For this report, 15 crystals that contain niobium were studied. Their density and formation energy, as calculated with WC in SIESTA, are shown in the table.

| crystal | structure | density (g/cm³) | formation energy (eV/atom) |
|---|---|---|---|
| TaNbV2O10 | Amm2 | 4.1 | -2.5413 |
| SrCaNb2O6 | P4/mmm | 5.3 | -3.0800 |
| Ta3NbO10 | Amm2 | 5.5 | -2.8216 |
| YNbO4 | P2/c | 5.6 | -3.3187 |
| Sr2NbSnO6 | P4/mmm | 5.9 | -2.6252 |
| Sr4HfTiNb2O12 | I4/mmm | 6.1 | -3.2858 |
| Zr3Nb5Si8 | Pm | 6.2 | -0.7583 |
| TaNb3P4 | Pmm2 | 7.7 | -1.0761 |
| TaNb3P4 | C2 | 7.7 | -1.0774 |
| NbZn3 | Cu3Au type | 8.3 | -0.1624 |
| Nb3Ag | Cmmm | 9.2 | 0.0515 |
| TaNbSb4 | P2/m | 9.3 | -0.2022 |
| TaNbSb2 | Cm | 10.2 | -0.0275 |
| Hf3TiNb2N6 | P-3m1 | 10.9 | -1.9254 |
| Ta5Nb3N8 | Amm2 | 12.7 | -1.4988 |

When the crystals are compared, those with a higher formation energy usually also show a higher density, though there may be exceptions. An exception is NbZn3: its formation energy is higher than that of Ta5Nb3N8 (-0.1624 eV/atom against -1.4988 eV/atom), yet its density is lower (8.3 g/cm³ against 12.7 g/cm³). Of the crystals in the table, Ta5Nb3N8 has the highest density, at 12.7 g/cm³, and TaNbV2O10 has the lowest density, at 4.1 g/cm³. Whether all of these crystals can be made is not something these calculations can show. Some of them exist only on paper.